The minimum direct gap, ionisation energy and electron affinity of 11 films with (11-20) faces follow, all computed in Quantum ESPRESSO with WC. All structures were relaxed with r2SCAN before these calculations.

| crystal | crystal structure | film | minimum direct gap (eV) | ionisation energy (eV) | electron affinity (eV) |
|---|---|---|---|---|---|
| RbBrO3(11-20) | R3m | 12.3 Å | 4.2 | 6.61 | 2.45 |
| ZnHgSe2(11-20) | R3m | 10.4 Å | 0.8 | 5.46 | 4.66 |
| ZnCdTe2(11-20) | P3m1 | 8.8 Å | 1.7 | 5.39 | 3.64 |
| AgHF2(11-20) | R-3m | 9.2 Å | 1.8 | 5.86 | 4.05 |
| ZnCdHgTe3(11-20) | P3m1 | 9.0 Å | 1.2 | 5.16 | 4.01 |
| Cd2HgS3(11-20) | P3m1 | 8.3 Å | 1.2 | 5.83 | 4.60 |
| AlInSbP(11-20) | P3m1 | 8.5 Å | 1.3 | 5.17 | 3.90 |
| SnPb4TeS4(11-20) | R3m | 4.2 Å | 1.4 | 4.58 | 3.23 |
| MgGeSb2(11-20) | P3m1 | 4.4 Å | 0.9 | 5.12 | 4.28 |
| SiSn(11-20) | wurtzite | 8.4 Å, H-capped | 1.7 | 4.74 | 3.30 |
| MgCdS2(11-20) | P3m1 | 8.2 Å | 2.4 | 6.32 | 3.89 |

As a rule, where the minimum direct gap is larger, the electron affinity is smaller. Not every pair follows the rule. The minimum direct gap of AgHF2(11-20) is larger than that of SnPb4TeS4(11-20), 1.8 eV against 1.4 eV, yet its electron affinity, 4.05 eV, is larger than that of SnPb4TeS4(11-20), 3.23 eV. A further exception involves MgCdS2(11-20) and SiSn(11-20). Of the two, MgCdS2(11-20) has the larger minimum direct gap (2.4 eV versus 1.7 eV) and yet the larger electron affinity (3.89 eV versus 3.30 eV). Of the crystals listed, 3 contain mercury. Their mean electron affinity is 4.42 eV, that of the others 3.59 eV.